# A table of change in volume per atom and distance to the site's neighbours for point defects in crystals that contain sulfur

To get a feel for how such data can be read, we start from a table of 8 point defects in crystals that contain sulfur. Their change in volume per atom and distance to the site's neighbours were calculated with rev-vdW-DF2 in CP2K 2026.2.

\begin{tabular}{lrrrr}
\hline
crystal & crystal structure & defect & change in volume (\%) & mean distance to neighbours (Å) \\
\hline
Ta3NbS8 & C2/m & 6.25\% P & 0.3 & 2.4679 \\
W2TeS3 & R3m & 16.7\% Cl & 0.8 & 2.5858 \\
TiSn2Se5S & Cm & Sb-doped, cell of 27 atoms & 0.5 & 2.7810 \\
TiSnSe2S2 & P2/m & Al-doped, cell of 24 atoms & -3.1 & 2.4976 \\
Pb3SeS2 & I4/mmm & I-doped, cell of 30 atoms & 2.8 & 3.3345 \\
WMoSe3S & P3m1 & 25\% Nb & 0.7 & 2.5907 \\
CuAsS & Pnma & 25\% P & -2.6 & 2.3386 \\
MoSeS & P6\_3mc & I-doped, +1.5\% biaxial strain in the (0001) plane, cell of 24 atoms & 2.9 & 2.8190 \\
\hline
\end{tabular}

If we sort the table by distance to the site's neighbours, I-doped Pb3SeS2 comes out on top with 3.3345 Å, and CuAsS with 25% P sits at the bottom with 2.3386 Å. There is a clear trend between the distance to the site's neighbours and the change in volume per atom. On the whole, the crystals with a larger distance to the site's neighbours also show a larger change in volume per atom. Not every pair follows the trend, however. Sb-doped TiSn2Se5S has a larger distance to the site's neighbours than W2TeS3 with 16.7% Cl, with 2.7810 Å compared with 2.5858 Å, but its change in volume per atom of 0.5 % is smaller than the 0.8 % of W2TeS3 with 16.7% Cl.